**Mean nearest-neighbour distance, elastic constant C33 and density of crystals of two elements**

For 11 crystals of two elements the table gives mean nearest-neighbour distance, elastic constant C33 and density, each value calculated at the revPBE+D3(BJ) level with CP2K.

```
crystal  structure  mean nearest-neighbour distance (Å)  C33 (GPa)  density (g/cm³)
Bi2Te3        R-3m                                 3.10       54.1            8.059
Bi2Se3        R-3m                                 2.90       62.2            7.931
InTe      P6_3/mmc                                 2.82       48.1            5.764
InSe      P6_3/mmc                                 2.66       42.2            5.544
AlSb      wurtzite                                 2.64      122.5            4.338
InN       wurtzite                                 2.18      211.3            6.734
LuB2        P6/mmm                                 2.09      373.2           10.145
ZnO       wurtzite                                 1.99      200.7            5.545
GaN       wurtzite                                 1.96      372.6            6.011
AlN       wurtzite                                 1.87      367.5            3.346
BN        wurtzite                                 1.55     1071.9            3.542
```

BN comes out with the highest elastic constant C33 in the table, 1071.9 GPa, while InSe has the lowest, 42.2 GPa. Looking across the table, a higher elastic constant C33 tends to come with a smaller mean nearest-neighbour distance. The tendency does not hold for every pair. Bi2Te3 has the higher elastic constant C33 (54.1 GPa against 42.2 GPa for InSe), yet its mean nearest-neighbour distance of 3.10 Å is larger than that of InSe, at 2.66 Å. Another exception shows up when you put LuB2 next to AlN. The elastic constant C33 of LuB2 is higher, 373.2 GPa to 367.5 GPa, while its mean nearest-neighbour distance is larger, 2.09 Å to 1.87 Å. For BN 1071.9 GPa, AlN 367.5 GPa, GaN 372.6 GPa, InN 211.3 GPa, where one element moves down a group and nothing else changes, the elastic constant C33 is not monotonic.